**Crystals that contain sulfur: band gaps**

Calculation setup: PBE, code SIESTA. The table gives band gaps for 14 crystals that contain sulfur. Before these calculations, all crystal structures were relaxed with PBEsol. Mean atomic mass is fixed by composition and is listed for reference, not as a result. The calculated band gaps here are from PBE, which usually underestimates them compared with measurement. Keep in mind that a calculation like this says nothing about whether each crystal can actually be made, and some are purely hypothetical.

| crystal | band gap (eV) | mean atomic mass (u) |
|---|---|---|
| Na4SnS4 (P-42_1c) | 2.21 | 38 |
| Mg2Zn3SeS4 (R3m) | 2.06 | 45 |
| Zn2SeS (Cm) | 1.96 | 60 |
| LuTlS2 (R-3m) | 1.14 | 111 |
| Pt2TeSeS2 (P2_1) | 0.99 | 110 |
| NaBiS2 (Fdd2) | 0.90 | 74 |
| SnPbTeS (R3m) | 0.41 | 121 |
| Hf2SeS3 (Imm2) | 0.23 | 89 |
| CrAg6GeS8 (Pm) | 0.23 | 64 |
| GeSnSeS (Amm2) | 0.15 | 76 |
| NbVS4 (P2/m) | 0.00 | 45 |
| Ge3Sn3Te2Se3S (Amm2) | 0.00 | 92 |
| In2NiS4 (spinel) | 0.00 | 60 |
| Zn3Cd3TeS5 (P3m1) | 0.00 | 68 |

Knowing the band gap of a crystal here tells you little about its mean atomic mass. The 3 crystals that contain germanium have a mean band gap of 0.13 eV, the rest a mean of 0.90 eV.